Results for crystals of space group I4/mmm: lattice parameter a, density and minimum optical phonon frequency

For 6 crystals of space group I4/mmm, lattice parameter a, density and minimum optical phonon frequency were calculated with optB86b-vdW in VASP 6.6.1 and are given in the table.

```
crystal  a (Å)  density (g/cm³)  min. optical phonon at Γ (cm⁻¹)
TaPt2     3.39            19.48                              110
NbPt2     3.40            16.46                              110
Sc2AlN3   3.11             4.19                              117
Ca2SiO4   3.58             3.83                              198
TaAl3     3.89             6.87                              158
ReGe2     3.31            11.99                              143
```

Where the density was higher, the minimum optical phonon frequency was mostly lower. TaAl3 and Sc2AlN3 did not fit the tendency. TaAl3 had the higher density, 6.87 g/cm³ against 4.19 g/cm³, and still the higher minimum optical phonon frequency, 158 cm⁻¹ against 117 cm⁻¹.